# Single layers: energy above the bulk, band gap and mean nearest-neighbour distance

We calculated energy above the bulk, band gap and mean nearest-neighbour distance for 6 single layers. The method was r2SCAN+D3(BJ). The program was the unnamed code. The results are listed below.

```
crystal   energy above the bulk (J/m²)  band gap (eV)  mean nearest-neighbour distance (Å)
Sn4TeS7                          0.275            1.1                               2.6013
NbF4                             0.405            0.0                               1.9342
ZrSnTe4                          0.309            0.0                               2.9154
W2N3                             0.616            0.0                               2.0456
As                               0.347            2.0                               2.4730
ZrSn3Se8                         0.301            0.4                               2.6986
```

A larger mean nearest-neighbour distance tends to go with a lower energy above the bulk. Compare ZrSnTe4 with Sn4TeS7. The mean nearest-neighbour distance of ZrSnTe4, 2.9154 Å, is larger than the 2.6013 Å of Sn4TeS7. The energy above the bulk of ZrSnTe4, 0.309 J/m², is higher than the 0.275 J/m² of Sn4TeS7. This goes against the tendency. The mean nearest-neighbour distance ranges from 1.9342 Å for NbF4 to 2.9154 Å for ZrSnTe4.